# Films with (110) faces: surface energy and mean nearest-neighbour distance

Here we look at 14 films with (110) faces. The table shows their surface energy and mean nearest-neighbour distance. We calculated these values with PET-OMat-S+D3(BJ), using UPET 0.3.1.

| crystal | crystal structure | film | surface energy (J/m²) | mean nearest-neighbour distance (Å) |
|---|---|---|---|---|
| CdSe(110) | zinc blende | 6.6 Å | 0.476 | 2.619 |
| CdSiBi2(110) | I-42d | 11.5 Å | 0.430 | 2.737 |
| GaSb(110) | zinc blende | 8.6 Å | 0.668 | 2.658 |
| ZnS(110) | zinc blende | 13.3 Å | 0.690 | 2.300 |
| ZrHfO4(110) | I4_1/a | 7.1 Å | 1.364 | 2.019 |
| HfSiO4(110) | I4_1/amd | 7.0 Å | 1.566 | 1.726 |
| InAs(110) | zinc blende | 4.3 Å | 0.568 | 2.617 |
| In2GeTe(110) | I-42d | 6.8 Å | 0.500 | 2.727 |
| In2AsP(110) | I-42d | 8.6 Å | 0.715 | 2.569 |
| YN(110) | rock salt | 5.2 Å | 2.806 | 2.350 |
| KCl(110) | rock salt | 11.0 Å | 0.371 | 3.087 |
| ZrPtSi(110) | half-Heusler | 6.4 Å | 2.363 | 2.535 |
| LuPO4(110) | I4_1/amd | 4.8 Å | 1.182 | 1.663 |
| ZnSnSb2(110) | I-42d | 4.5 Å | 0.563 | 2.694 |

The mean nearest-neighbour distance is largest for KCl(110). Its value is 3.087 Å. The mean nearest-neighbour distance is smallest for LuPO4(110). Its value is 1.663 Å. A pattern appears when we sort by surface energy. As the surface energy becomes higher, the mean nearest-neighbour distance mostly becomes smaller. Some crystals may break the pattern. Not every crystal follows this trend. Compare YN(110) with LuPO4(110). YN(110) has the higher surface energy of the two, 2.806 J/m² against 1.182 J/m². Yet its mean nearest-neighbour distance is larger, 2.350 Å against 1.663 Å.